Computed mean nearest-neighbour distance and maximum zone-centre phonon frequency without LO shift for a set of crystals that contain barium

The table below lists the mean nearest-neighbour distance and maximum zone-centre phonon frequency without LO shift of 6 crystals that contain barium. All values were calculated with PET-MAD-S 1.6 in UPET.

```
crystal      structure  mean nearest-neighbour distance (Å)  max. phonon at Γ, no LO shift (cm⁻¹)
BaSn3       Cu3Au type                               3.5174                                129.97
Ba3Hf2Te7       I4/mmm                               3.0081                                166.73
Ba5Br8Cl2         P4/n                               3.2288                                181.13
BaSrMg4As4       P-3m1                               2.8093                                295.84
BaYSe2F         P4/mmm                               2.7021                                419.07
BaTiO3             R3m                               2.0495                                523.95
```

Of all crystals in the table, BaSn3 has the largest mean nearest-neighbour distance, 3.5174 Å, while BaTiO3 has the smallest mean nearest-neighbour distance, 2.0495 Å. As a rule, crystals with a larger mean nearest-neighbour distance are seen to have a lower maximum zone-centre phonon frequency without LO shift, although there are exceptions. An exception to this tendency is formed by Ba5Br8Cl2 and Ba3Hf2Te7. The mean nearest-neighbour distance of Ba5Br8Cl2 is larger (3.2288 Å against 3.0081 Å), yet its maximum zone-centre phonon frequency without LO shift (181.13 cm⁻¹) is higher than that of Ba3Hf2Te7 (166.73 cm⁻¹).